We calculated the maximum atomic spin moment and maximum gap near the Fermi level of 6 point defects in crystals that contain manganese with revPBE, running SIESTA 5.4.2, and the values are set out in the table below. All structures used here had first been relaxed with PBE.

| crystal | crystal structure | defect | max. spin moment of an atom (μB) | max. gap near the Fermi level (eV) |
|---|---|---|---|---|
| K2MnTe2 | Ibam | 25% Sb | 4.4 | 0.470 |
| MnZnF4 | Cmmm | Mn vacancy, cell of 23 atoms | 4.6 | 1.307 |
| Ti2MnNiO6 | R3 | Ti-on-Mn antisite, cell of 40 atoms | 4.3 | 0.606 |
| CaMnF4 | I4/mcm | Ba-doped, cell of 24 atoms | 4.7 | 2.580 |
| MnZnO2 | P1 | O vacancy (site 3 of 4), cell of 31 atoms | 4.3 | 0.948 |
| Li2MnCl4 | I4/mmm | Li-on-Mn antisite, cell of 28 atoms | 4.6 | 1.892 |

In most cases, a crystal with a larger maximum gap near the Fermi level than another also had a larger maximum atomic spin moment. An exception was found in the O vacancy in MnZnO2 and K2MnTe2 with 25% Sb. Although the maximum gap near the Fermi level was larger for the O vacancy in MnZnO2 (0.948 eV) than for K2MnTe2 with 25% Sb (0.470 eV), the maximum atomic spin moment of the O vacancy in MnZnO2 was smaller: 4.3 μB against 4.4 μB.